**Calculated defect formation energy and outward shift of the neighbours for point defects in crystals that contain aluminium**

The table below lists the defect formation energy and outward shift of the neighbours of 20 point defects in crystals that contain aluminium, calculated with PET-MAD-S 1.6 in UPET.

```
crystal      crystal structure                                                                                       defect  defect formation energy (eV)  mean outward shift of neighbours (Å)
Al7Si                   P4/mmm                                                   Al vacancy (site 1 of 3), cell of 31 atoms                           0.7                                 −0.06
Al5GaP6                     Pm                                                    P vacancy (site 6 of 6), cell of 23 atoms                           4.3                                 −0.09
Al5GaAs5P                   Pm                                                   As vacancy (site 2 of 5), cell of 23 atoms                           4.1                                 −0.12
AlGaPN                    Pmm2                         P vacancy, −0.5% biaxial strain in the (001) plane, cell of 31 atoms                           1.8                                 −0.24
Ti2Al9W                 P4/mmm                                             W-on-Al antisite (site 3 of 4), cell of 24 atoms                           0.4                                 −0.03
TiNb2AlC2                 P3m1                                                   Nb vacancy (site 1 of 4), cell of 47 atoms                           3.8                                 −0.02
AlGaAg2Se4                 I-4                                                          Ag-on-Ga antisite, cell of 32 atoms                           2.4                                  0.15
MgAl3                     Cmmm                                         Al vacancy (next to 8 Al and 4 Mg), cell of 31 atoms                           0.8                                 −0.02
Al5In2Sb6As                 Cm                                                   In vacancy (site 2 of 2), cell of 27 atoms                           2.7                                 −0.37
Al6Cu                     C2/m                                                                 Cu vacancy, cell of 34 atoms                           0.7                                 −0.01
BaAl4                   I4/mmm                                                                 Ba vacancy, cell of 24 atoms                           3.3                                 −0.03
Al3Ag                     Cmmm                                        Al vacancy (next to 2 Ag and 10 Al), cell of 31 atoms                           0.7                                 −0.04
Al4CuRu                   R-3m                                                                 Cu vacancy, cell of 23 atoms                           1.3                                  0.04
AlGa5As4N2                P3m1                                            Ga-on-As antisite (site 3 of 4), cell of 48 atoms                           1.9                                  0.01
Al                    P6_3/mmc                                                   Al vacancy (site 2 of 2), cell of 35 atoms                           0.7                                 −0.03
ThAlRh                   P-62m                                                                 Th vacancy, cell of 26 atoms                           3.8                                  0.01
Al3Cu3AgPt5               P2/m                            Ag-on-Cu antisite (next to 2 Ag, 4 Al and 6 Pt), cell of 24 atoms                           0.6                                  0.05
Al4AsP3                     Cm                                            As-on-Al antisite (site 1 of 4), cell of 48 atoms                           2.7                                  0.09
AlRu                 CsCl type                                                                 Al vacancy, cell of 31 atoms                           3.3                                 −0.05
Al3Pt2                   P-3m1  Pt-on-Al antisite (6-fold site), −0.8% biaxial strain in the (0001) plane, cell of 45 atoms                           4.4                                  0.10
```

The defect formation energy and the outward shift of the neighbours appeared unrelated for this set. The highest defect formation energy in the table belonged to the Pt-on-Al antisite in Al3Pt2, at 4.4 eV, and the lowest to the W-on-Al antisite in Ti2Al9W, at 0.4 eV. The mean defect formation energy was 0.9 eV among the 3 crystals that contain copper and 2.5 eV among the rest. The energies listed were for neutral defects, referenced to the pure elements as the source and sink of atoms.